# Computed values of mean nearest-neighbour distance and density for crystals that contain arsenic

The following table gives the calculated mean nearest-neighbour distance and density of 14 crystals that contain arsenic. The calculations were carried out with PBE in VASP 6.6.1.

\begin{tabular}{lrrr}
\hline
crystal & structure & mean nearest-neighbour distance (Å) & density (g/cm³) \\
\hline
Mg3BiAs & Cmme & 2.7338 & 4.3 \\
SrPd2SbAs & I4mm & 2.7643 & 7.4 \\
Al2In4AsP5 & Pm & 2.4757 & 4.1 \\
CaZn2AsP & P3m1 & 2.5892 & 4.5 \\
AlIn3As2N2 & P3m1 & 2.2899 & 5.5 \\
InAs & Immm & 2.8757 & 6.6 \\
GaIn7Sb7As & R3m & 2.8018 & 5.4 \\
Ta3AsP2 & Imm2 & 2.5420 & 11.4 \\
La4AsN3 & Pm-3m & 2.7932 & 6.4 \\
InAs & Pa-3 & 2.6521 & 5.8 \\
LaAsO4 & Cmc2\_1 & 1.9096 & 6.0 \\
Mg2AsBr & R-3m & 2.7620 & 3.6 \\
AlGa4Sb3As2 & R3m & 2.5707 & 4.9 \\
AlIn4As2P3 & Cm & 2.5302 & 4.6 \\
\hline
\end{tabular}

Among the crystals listed, Ta3AsP2 has the highest density, at 11.4 g/cm³, whereas the lowest density, 3.6 g/cm³, belongs to Mg2AsBr. Within this set of crystals, the mean nearest-neighbour distance shows no evident dependence on the density.